### Properties of crystals of space group Cm: Young's modulus, minimum optical phonon frequency and volume per atom

This table gives calculated Young's modulus, minimum optical phonon frequency and volume per atom for 9 crystals of space group Cm. The calculations used SevenNet-0 and were run in SevenNet.

| crystal | Young's modulus (GPa) | min. optical phonon at Γ (cm⁻¹) | volume per atom (Å³) |
|---|---|---|---|
| TaNb2C3 | 241 | 83 | 11.348 |
| Al3Ga3In2N8 | 214 | 84 | 12.327 |
| NiCu2Ir | 146 | 94 | 12.364 |
| ZrSiC2 | 141 | 72 | 13.290 |
| Zr2HfNbO8 | 79 | 49 | 14.440 |
| MoAsP | 108 | 92 | 15.912 |
| Si5Ge3Sn2 | 56 | 48 | 23.940 |
| Ga5InSb3As3 | 48 | 46 | 27.721 |
| In2Se2S | 25 | 34 | 30.373 |

Values of the minimum optical phonon frequency extend from 94 cm⁻¹ in the case of NiCu2Ir to 34 cm⁻¹ in the case of In2Se2S. There is a general tendency for the minimum optical phonon frequency to be higher when the Young's modulus is higher. Against this tendency, the minimum optical phonon frequency of TaNb2C3 is lower than that of NiCu2Ir, 83 cm⁻¹ as opposed to 94 cm⁻¹, even though TaNb2C3 has the higher Young's modulus of the two (241 GPa as opposed to 146 GPa).